The table below lists the substitution energy, distance to the site's neighbours and density of states near the Fermi level of 10 point defects in crystals that contain niobium, all calculated with PBE in the unnamed plane-wave code.

| crystal | crystal structure | defect | substitution energy (eV) | mean distance to neighbours (Å) | DOS within 0.4 eV of the Fermi level (states/eV per atom) |
|---|---|---|---|---|---|
| ZrNbN2 | P-6m2 | O-doped, cell of 36 atoms | -1.3 | 2.2975 | 0.39 |
| TaNb3C3 | R3m | Zr-doped, cell of 28 atoms | -0.1 | 2.2366 | 0.41 |
| TaNbC | P2/m | Hf-doped, cell of 24 atoms | 0.0 | 2.2674 | 0.41 |
| TiNbCo4 | F-43m | Al-doped, cell of 24 atoms | -0.7 | 2.3876 | 1.46 |
| Ta2NbGe6 | C222 | V-doped, cell of 36 atoms | 0.3 | 2.7689 | 0.37 |
| Hf3NbC4 | R-3m | P-doped, cell of 32 atoms | 0.8 | 2.4570 | 0.23 |
| NbMoN2 | P3m1 | Ta-doped, cell of 32 atoms | 0.2 | 2.2500 | 0.33 |
| ZrHfNbN3 | Imm2 | Sc-doped, cell of 30 atoms | -0.6 | 2.2424 | 0.35 |
| Hf2TiNb3N6 | P3m1 | C-doped, cell of 48 atoms | 1.2 | 2.2268 | 0.32 |
| ScNb3Re2 | Imm2 | Zr-doped, cell of 36 atoms | -0.2 | 3.1871 | 0.59 |

Most of the time, the crystals whose substitution energy is higher are the ones whose density of states near the Fermi level is lower. Hf-doped TaNbC and Sc-doped ZrHfNbN3 depart from this pattern. The substitution energy is higher for Hf-doped TaNbC (0.0 eV) than for Sc-doped ZrHfNbN3 (-0.6 eV), yet the density of states near the Fermi level of Hf-doped TaNbC, at 0.41 states/eV per atom, is higher than the 0.35 states/eV per atom found for Sc-doped ZrHfNbN3. The highest density of states near the Fermi level we found belongs to Al-doped TiNbCo4, at 1.46 states/eV per atom. The lowest belongs to P-doped Hf3NbC4, at 0.23 states/eV per atom. For these neutral defects, the energies assume that atoms are exchanged with the pure elements.